## Crystals that contain strontium: effective hole mass, effective electron mass and minimum direct gap

The table lists effective hole mass, effective electron mass and minimum direct gap for 12 crystals that contain strontium, calculated with r2SCAN in VASP 6.6.1. Structural relaxation was done beforehand, with PBE. The mean atomic mass is fixed by the chemical formula rather than computed. These results do not show that each crystal can be made. Some of them exist only on paper.

```
crystal,mean atomic mass (u),hole mass (mₑ),electron mass (mₑ),minimum direct gap (eV)
SrMoGeO6 (P312),39.1,2.6,0.859,2.3
Sr2CaZr2O7 (I4mm),42.5,1.4,0.552,3.9
BaSrHf2O6 (Fm-3m),67.8,1.3,0.492,4.2
BaSr2P2O8 (R-3m),38.7,2.1,0.431,6.3
Sr3Hf2SnO9 (P4/mmm),58.8,1.4,0.435,3.8
BaSrO2 (P4/mmm),64.2,0.9,0.497,2.7
Sr3Ti2O7 (I4/mmm),39.2,1.4,0.650,2.6
Sr2CaTi2O7 (I4mm),35.3,1.4,0.651,2.6
Rb2BaSrBr6 (P2_1/c),87.5,1.6,0.383,5.0
SrF2 (Pnma),41.9,2.3,0.492,7.8
SrHfAl2O6 (P4/mmm),41.6,0.9,0.620,3.1
Sr2TiSnO6 (Amm2),43.8,1.2,0.590,3.7
```

SrMoGeO6 tops the table in effective electron mass with 0.859 mₑ, while Rb2BaSrBr6 comes last with 0.383 mₑ. The minimum direct gap and the effective electron mass tend to move in opposite directions: a larger minimum direct gap usually comes with a smaller effective electron mass. An exception appears with SrF2 (minimum direct gap 7.8 eV, effective electron mass 0.492 mₑ) and Rb2BaSrBr6 (minimum direct gap 5.0 eV, effective electron mass 0.383 mₑ): the crystal with the larger minimum direct gap, SrF2, has the larger effective electron mass.